## Calculated band gap and ionisation energy of films with (110) faces that contain oxygen

The table below collects the band gap and ionisation energy for 10 films with (110) faces that contain oxygen. Every value comes from an LDA calculation carried out in SIESTA. The calculations start from crystal structures that had previously been relaxed with PBEsol.

\begin{tabular}{lrrrr}
\hline
crystal & crystal structure & film & band gap (eV) & ionisation energy (eV) \\
\hline
RbAuO(110) & I4/mmm & 20.9 Å & 1.472 & 3.385 \\
In2Si2O7(110) & C2/m & 5.2 Å & 1.891 & 7.524 \\
TaNO(110) & C2/m & 11.1 Å & 2.053 & 6.615 \\
MgV2O6(110) & C2/m & 6.5 Å & 2.491 & 7.702 \\
ZrHfO4(110) & I4\_1/a & 5.4 Å & 2.814 & 5.515 \\
HfTiO4(110) & I4\_1/amd & 4.8 Å & 3.119 & 7.695 \\
SiO2(110) & rutile & 8.9 Å & 3.431 & 8.044 \\
Si2N2O(110) & Cmc2\_1 & 18.8 Å & 3.731 & 6.994 \\
SiGeO4(110) & C222\_1 & 5.0 Å & 4.300 & 8.696 \\
HfSiO4(110) & I4\_1/amd & 11.6 Å & 4.453 & 8.142 \\
\hline
\end{tabular}

The ionisation energy is highest for SiGeO4(110), with 8.696 eV, and lowest for RbAuO(110), with 3.385 eV. The ionisation energies and band gaps in the table broadly rise together, so that a crystal with a higher ionisation energy usually also has a larger band gap. An example that runs the other way is In2Si2O7(110), whose ionisation energy of 7.524 eV is higher than the 5.515 eV of ZrHfO4(110), while its band gap, 1.891 eV, is smaller than the 2.814 eV found for ZrHfO4(110). Taken together, the 5 crystals in the table that contain silicon reach a mean ionisation energy of 7.880 eV, while the others average 6.182 eV.